Calculated electron mean free path at 300 K, volume per atom and density, crystals that contain titanium

This entry records the electron mean free path at 300 K, volume per atom and density of 12 crystals that contain titanium. The values came from r2SCAN calculations run in the unnamed code.

```
crystal   structure  electron mean free path at 300 K (nm)  volume per atom (Å³)  density (g/cm³)
Ti4C3N        Pm-3m                                   10.0                  9.95             5.04
ZrTi2N         Cmmm                                    9.9                 15.14             5.51
TiN       NiAs type                                    6.9                  9.82             5.23
ZrTi2O         Cmmm                                    5.9                 14.80             5.69
TiN        P6_3/mmc                                    5.1                 11.13             4.62
Ti3CN2        P-3m1                                    4.7                  9.69             5.24
ZrTi2C         Cmmm                                    4.2                 15.94             5.18
TiN       rock salt                                    3.7                  9.48             5.42
Ti3MoSi2      P-3m1                                    2.8                 14.77             5.54
Ti3Cu2Mo      P-3m1                                    2.5                 14.70             6.90
Ti3MoGe2      P-3m1                                    2.4                 15.35             6.94
Ti3In         Pm-3n                                    2.1                 17.92             5.99
```

At the top of the range for electron mean free path at 300 K stood Ti4C3N with 10.0 nm, and at the bottom stood Ti3In with 2.1 nm. In most cases, a crystal with a longer electron mean free path at 300 K showed a lower density. One case ran the other way: ZrTi2N, with the longer electron mean free path at 300 K (9.9 nm against 4.2 nm for ZrTi2C), had a density of 5.51 g/cm³, higher than the 5.18 g/cm³ of ZrTi2C. Another exception was found for ZrTi2O and TiN (rock salt). ZrTi2O showed a longer electron mean free path at 300 K than TiN (rock salt), 5.9 nm against 3.7 nm, while its density was higher, 5.69 g/cm³ against 5.42 g/cm³. Mean electron mean free path at 300 K: 6.7 nm for the 6 crystals that contain nitrogen, 3.3 nm for the others.